The minimum direct gap and volume per atom shown here for 8 crystals that contain gallium are calculated values. GPAW was used, with PBEsol as the method. No calculation is needed for the mean atomic mass, which is given by the formula.

```
crystal            minimum direct gap (eV)  volume per atom (Å³)  mean atomic mass (u)
NaGaH4 (P4_2/nmc)                     3.72                 12.23                    16
CsGaCl3 (Fm-3m)                       1.92                 27.68                    62
Al3GaS6 (Cm)                          1.74                 18.69                    34
GaN (NiAs type)                       1.59                  9.80                    42
YGaCu2S4 (I-4)                        1.34                 20.47                    52
NaGaTeS (R3m)                         0.80                 29.62                    63
AlGaCu2Te4 (I-4)                      0.67                 26.84                    92
GaInAsP (R3m)                         0.31                 24.19                    73
```

The volume per atom of NaGaTeS, 29.62 Å³, is the largest value in the table. At the other end, 9.80 Å³ is obtained for GaN. In general, the volume per atom is larger where the mean atomic mass is higher. An exception is found for AlGaCu2Te4 and NaGaTeS: the mean atomic mass of AlGaCu2Te4 is higher (92 u against 63 u), yet its volume per atom is smaller (26.84 Å³ against 29.62 Å³).